# Table of minimum direct gaps for crystals of space group C2/m

This exercise uses 7 crystals of space group C2/m. Their minimum direct gaps come from calculations with PW91 in Quantum ESPRESSO. The crystal structures were relaxed beforehand with PBEsol. Note the mean atomic mass column. It is taken from the formula, not from the calculations.

| crystal | minimum direct gap (eV) | mean atomic mass (u) |
|---|---|---|
| YAlN2 | 2.08 | 36 |
| Si3Ge2 | 0.83 | 46 |
| Sc5InN6 | 1.56 | 35 |
| NbAlO4 | 3.98 | 31 |
| Y5InN6 | 1.38 | 54 |
| Al5InN6 | 3.32 | 28 |
| ScAlN2 | 2.54 | 25 |

- As a rule, the minimum direct gap is smaller in the crystals whose mean atomic mass is higher. The rule is not strict.
- The trend fails for NbAlO4 and ScAlN2. Their mean atomic mass values are 31 u and 25 u. Their minimum direct gap values are 3.98 eV and 2.54 eV. The minimum direct gap of NbAlO4 is larger, although its mean atomic mass is higher.
- Of all the crystals, NbAlO4 has the largest minimum direct gap. It is 3.98 eV. At the other end stands Si3Ge2, with 0.83 eV.